For 13 crystals of space group Imm2, I computed the minimum optical phonon frequency, volume per atom and density with UPET at the PET-OMAD-S level, and the results are collected in the following table.

| crystal | min. optical phonon at Γ (cm⁻¹) | volume per atom (Å³) | density (g/cm³) |
|---|---|---|---|
| TaNbC2 | 160 | 11.32 | 10.9 |
| HfMoAs2 | 116 | 17.37 | 10.1 |
| Ti5Mo2C3N4 | 88 | 9.65 | 6.4 |
| Ti2NbCN2 | 195 | 9.93 | 6.4 |
| Ga3Sb2As | 56 | 26.45 | 5.5 |
| Ga3Sb2P | 56 | 25.32 | 5.3 |
| KYNiO3 | -89 | 12.68 | 5.1 |
| Si2GeSnC2 | 77 | 14.89 | 5.0 |
| Al2InSb3 | 47 | 30.78 | 4.8 |
| Mg2PbTe2Se | 30 | 34.83 | 4.7 |
| Si4GeSn | 70 | 22.54 | 3.7 |
| Si7Ge3 | 83 | 20.71 | 3.3 |
| B5P3N2 | 238 | 9.11 | 3.2 |

A higher minimum optical phonon frequency usually goes with a smaller volume per atom in this table. Si4GeSn does not fit this tendency: its minimum optical phonon frequency is higher than that of KYNiO3 (70 cm⁻¹ against -89 cm⁻¹), yet its volume per atom is larger (22.54 Å³ against 12.68 Å³). Taking the 3 crystals that contain nitrogen as a group, I obtain a mean volume per atom of 9.56 Å³, against 21.69 Å³ for all other entries. Negative entries in this table of phonon frequencies denote imaginary frequencies, and they show that the structure is not stable as given.